Below are calculated elastic constant C44, mean nearest-neighbour distance and shear modulus for 9 crystals that contain selenium. The values come from SevenNet-0+D3(BJ) calculations run in SevenNet.

```json
[
  {"crystal": "Ga2TeSe (P-6m2)", "C44 (GPa)": 7.00, "mean nearest-neighbour distance (Å)": 2.501, "shear modulus (GPa)": 11.92},
  {"crystal": "GaInTeSe (R3m)", "C44 (GPa)": 5.05, "mean nearest-neighbour distance (Å)": 2.627, "shear modulus (GPa)": 8.56},
  {"crystal": "WMoSe2S2 (P-6m2)", "C44 (GPa)": 9.63, "mean nearest-neighbour distance (Å)": 2.473, "shear modulus (GPa)": 22.35},
  {"crystal": "AlHgAsSe (R3m)", "C44 (GPa)": 15.69, "mean nearest-neighbour distance (Å)": 2.462, "shear modulus (GPa)": 18.27},
  {"crystal": "Al4TeSeS2 (P3m1)", "C44 (GPa)": 6.64, "mean nearest-neighbour distance (Å)": 2.428, "shear modulus (GPa)": 11.89},
  {"crystal": "Zn2Cd2SeS3 (R3m)", "C44 (GPa)": 13.20, "mean nearest-neighbour distance (Å)": 2.425, "shear modulus (GPa)": 17.31},
  {"crystal": "ZnSe (P6_3mc)", "C44 (GPa)": 19.44, "mean nearest-neighbour distance (Å)": 2.453, "shear modulus (GPa)": 22.46},
  {"crystal": "ZnAlAsSe (R3m)", "C44 (GPa)": 22.43, "mean nearest-neighbour distance (Å)": 2.426, "shear modulus (GPa)": 25.71},
  {"crystal": "HfSe2 (CdI2 type)", "C44 (GPa)": 11.44, "mean nearest-neighbour distance (Å)": 2.670, "shear modulus (GPa)": 20.35}
]
```

Where the elastic constant C44 is higher, the shear modulus is usually higher too. Compare AlHgAsSe and WMoSe2S2: elastic constant C44 15.69 GPa and 9.63 GPa, shear modulus 18.27 GPa and 22.35 GPa. Despite the higher elastic constant C44, AlHgAsSe has the lower shear modulus.

Of the entries, 3 contain zinc. Their mean elastic constant C44 is 18.36 GPa, compared with 9.24 GPa for the remainder. ZnAlAsSe marks the upper end of the elastic constant C44 range with 22.43 GPa, and GaInTeSe the lower end with 5.05 GPa.